**Crystals that contain tantalum: mean nearest-neighbour distance, density and formation energy**

For 17 crystals that contain tantalum, the mean nearest-neighbour distance, density and formation energy were calculated with PBE+D3(BJ) using VASP. The results are collected in the following table. Unlike the other columns, the mean atomic mass is not obtained from the calculations but from the composition.

<table>
<tr><th>crystal</th><th>mean atomic mass (u)</th><th>mean nearest-neighbour distance (Å)</th><th>density (g/cm³)</th><th>formation energy (eV/atom)</th></tr>
<tr><td>Ta3NbS8 (Imm2)</td><td>74.4</td><td>2.4623</td><td>6.722</td><td>-1.1738</td></tr>
<tr><td>TaMoSb2Cl2 (P-6m2)</td><td>98.6</td><td>2.6696</td><td>7.912</td><td>-0.3291</td></tr>
<tr><td>Ta2WMoSe8 (P3m1)</td><td>106.1</td><td>2.5636</td><td>8.556</td><td>-0.6968</td></tr>
<tr><td>TaSnSe2S2 (P-6m2)</td><td>87.0</td><td>2.6050</td><td>6.683</td><td>-0.5184</td></tr>
<tr><td>TaMo3Te2S6 (P-6m2)</td><td>76.4</td><td>2.5002</td><td>6.623</td><td>-0.8184</td></tr>
<tr><td>Ti3TaTe8 (P-3m1)</td><td>112.1</td><td>2.7571</td><td>7.397</td><td>-0.6027</td></tr>
<tr><td>TaPt3Te2S6 (P-6m2)</td><td>101.1</td><td>2.5183</td><td>8.698</td><td>-0.2367</td></tr>
<tr><td>TaSe2 (P6_3mc)</td><td>113.0</td><td>2.5945</td><td>8.904</td><td>-0.8059</td></tr>
<tr><td>TaNbTe2S2 (P-6m2)</td><td>98.9</td><td>2.6339</td><td>7.767</td><td>-0.7197</td></tr>
<tr><td>TaW3Se6S2 (Pm)</td><td>105.9</td><td>2.5030</td><td>9.010</td><td>-0.6930</td></tr>
<tr><td>TaW3S8 (Cm)</td><td>82.4</td><td>2.4104</td><td>7.798</td><td>-1.0002</td></tr>
<tr><td>TaNb3Se8 (P2/m)</td><td>91.0</td><td>2.5948</td><td>7.085</td><td>-0.8087</td></tr>
<tr><td>Ta2Se4S (Cm)</td><td>101.4</td><td>2.5072</td><td>7.701</td><td>-0.6422</td></tr>
<tr><td>TaAs2 (I4/mmm)</td><td>110.3</td><td>2.7638</td><td>11.235</td><td>-0.3341</td></tr>
<tr><td>TaNbW2Se8 (P-6m2)</td><td>106.1</td><td>2.5645</td><td>8.570</td><td>-0.6791</td></tr>
<tr><td>Ta2TeSe3 (P3m1)</td><td>121.1</td><td>2.6277</td><td>9.142</td><td>-0.6747</td></tr>
<tr><td>Hf3TaSe8 (C2/m)</td><td>112.3</td><td>2.6343</td><td>8.031</td><td>-1.1809</td></tr>
</table>

The highest density in the table belongs to TaAs2, at 11.235 g/cm³. The lowest belongs to TaMo3Te2S6, at 6.623 g/cm³. In most cases, a crystal with a higher density also has a higher mean atomic mass.

Comparing TaPt3Te2S6 with Ti3TaTe8 gives a counterexample. The density is higher for TaPt3Te2S6 (8.698 g/cm³ against 7.397 g/cm³), while the mean atomic mass is lower (101.1 u against 112.1 u). The volume per atom of Ti3TaTe8 is 25.17 Å³, whereas that of TaPt3Te2S6 is 19.31 Å³. This difference accounts for Ti3TaTe8 being the less dense crystal, even though its atoms are heavier. TaW3S8 and Ta2Se4S have nearly the same density (7.798 g/cm³ and 7.701 g/cm³) but clearly different values of the mean atomic mass (82.4 u and 101.4 u). Calculations of this kind do not establish whether all of these crystals can be made, and some of them exist only on paper.